Listed here are 11 crystals that contain barium together with their minimum direct gaps. The calculations used LDA as implemented in GPAW 26.7.0. The crystal structures were relaxed beforehand with r2SCAN. Mean atomic masses come straight from the formulas, not from the calculations.

| crystal | structure | minimum direct gap (eV) | mean atomic mass (u) |
|---|---|---|---|
| Ba2ZrPbO6 | I4/m | 2.18 | 66.9 |
| Ba2SeS | R-3m | 2.04 | 96.4 |
| Ba3HfSn2O9 | P-3m1 | 2.74 | 64.8 |
| BaWO4 | I4_1/a | 4.47 | 64.2 |
| Ba4Ta2O9 | P6_3/m | 3.91 | 70.3 |
| BaHfN2O8 | P-3m1 | 3.06 | 39.3 |
| BaHf2PbO6 | Pmm2 | 3.64 | 79.8 |
| BaSrHfTiO6 | Pmmm | 2.40 | 54.7 |
| Ba2ScTaO6 | P4/mmm | 1.15 | 59.7 |
| BaMgC4 | Cmmm | 2.31 | 34.9 |
| BaSrHfSnO6 | P4/mmm | 2.11 | 61.8 |

No clear trend links mean atomic mass to minimum direct gap in this set.